Minimum direct gap and effective hole mass of crystals of two elements

The table lists minimum direct gap and effective hole mass for 10 crystals of two elements, all computed with PBE in Elk. Geometries come from an earlier relaxation with r2SCAN.

| crystal | structure | minimum direct gap (eV) | hole mass (mₑ) |
|---|---|---|---|
| Li2O | antifluorite | 5.5 | 1.4 |
| SiC | wurtzite | 4.0 | 0.7 |
| KI | rock salt | 3.9 | 1.1 |
| RbI | rock salt | 3.8 | 1.2 |
| AgCl | rock salt | 3.0 | 0.7 |
| Cs2O | R-3m | 1.5 | 2.4 |
| ZnO | wurtzite | 0.8 | 0.4 |
| SnC | zinc blende | 0.7 | 0.2 |
| CdSe | zinc blende | 0.6 | 0.2 |
| SiGe | wurtzite | 0.5 | 0.2 |

The 3 crystals that contain oxygen have a mean effective hole mass of 1.4 mₑ, the others 0.6 mₑ. The minimum direct gap and the effective hole mass tend to move together: larger minimum direct gap, larger effective hole mass. An exception: SiC has a larger minimum direct gap than Cs2O (4.0 eV, 1.5 eV), and still its effective hole mass is smaller (0.7 mₑ, 2.4 mₑ).